## Work function and density of states near the Fermi level in a set of films that contain magnesium

The work function and density of states near the Fermi level shown for the following 10 films that contain magnesium were obtained by calculation, with LDA as the method and Quantum ESPRESSO as the code. These calculations start from structures that had already been relaxed with PBEsol.

```
crystal                               film  work function (eV)  DOS within 0.2 eV of the Fermi level (states/eV per atom)
La3Mg(111)          9 Å, La at the surface                 3.3                                                      1.349
MgMnGe(100)         8 Å, Mg at the surface                 4.5                                                      0.656
MgMn2InGe2(100)     8 Å, In at the surface                 4.7                                                      0.702
Y3Mg3Tl2Au(10-10)  13 Å, Au at the surface                 3.3                                                      0.486
Mg3Al4Tl2Cu3(001)  11 Å, Tl at the surface                 4.3                                                      0.459
Mg2Al3B10(11-20)    8 Å, Mg at the surface                 4.5                                                      0.207
Mg2AuHg(0001)       8 Å, Hg at the surface                 4.5                                                      0.395
YMgTl(10-10)       13 Å, Tl at the surface                 3.6                                                      0.631
LaMgPt2(111)        9 Å, Pt at the surface                 4.3                                                      0.662
Mg3Au(0001)         8 Å, Mg at the surface                 3.5                                                      0.386
```

No clear trend links the work function to the density of states near the Fermi level in the data shown.